### Calculated effective electron mass and minimum direct gap of crystals that contain aluminium

The table summarizes TPSS results from VASP for the effective electron mass and minimum direct gap of 9 crystals that contain aluminium. We used crystal structures relaxed earlier with PBEsol. Unlike the other columns, the mean atomic mass comes from the formula alone rather than from the calculations.

```json
[
  {"crystal": "AlGaB2N4 (Cm)", "electron mass (mₑ)": 0.607, "minimum direct gap (eV)": 3.937, "mean atomic mass (u)": 22},
  {"crystal": "Al3InO6 (R3)", "electron mass (mₑ)": 0.353, "minimum direct gap (eV)": 3.893, "mean atomic mass (u)": 29},
  {"crystal": "AlGa3O6 (Cm)", "electron mass (mₑ)": 0.272, "minimum direct gap (eV)": 2.849, "mean atomic mass (u)": 33},
  {"crystal": "Y2ScAlO6 (R-3)", "electron mass (mₑ)": 0.842, "minimum direct gap (eV)": 4.601, "mean atomic mass (u)": 35},
  {"crystal": "Sr2VAlO6 (Fm-3m)", "electron mass (mₑ)": 1.226, "minimum direct gap (eV)": 1.421, "mean atomic mass (u)": 35},
  {"crystal": "GaAlP2 (P3m1)", "electron mass (mₑ)": 0.279, "minimum direct gap (eV)": 1.799, "mean atomic mass (u)": 40},
  {"crystal": "AlGa2In2P5 (Imm2)", "electron mass (mₑ)": 0.168, "minimum direct gap (eV)": 1.428, "mean atomic mass (u)": 55},
  {"crystal": "GaAlAs2 (Cm)", "electron mass (mₑ)": 0.084, "minimum direct gap (eV)": 1.335, "mean atomic mass (u)": 62},
  {"crystal": "AlGaSbP (Pmm2)", "electron mass (mₑ)": 0.154, "minimum direct gap (eV)": 0.479, "mean atomic mass (u)": 62}
]
```

There is a general trend for the effective electron mass to be smaller where the mean atomic mass is higher. Still, there are departures from the trend, such as Sr2VAlO6 and Al3InO6. Here Sr2VAlO6 has the higher mean atomic mass, at 35 u against 29 u, while its effective electron mass is larger, at 1.226 mₑ against 0.353 mₑ. The mean effective electron mass is 0.261 mₑ among the 6 crystals that contain gallium and 0.807 mₑ among the rest. The largest effective electron mass in the table belongs to Sr2VAlO6 (1.226 mₑ), and the smallest to GaAlAs2 (0.084 mₑ).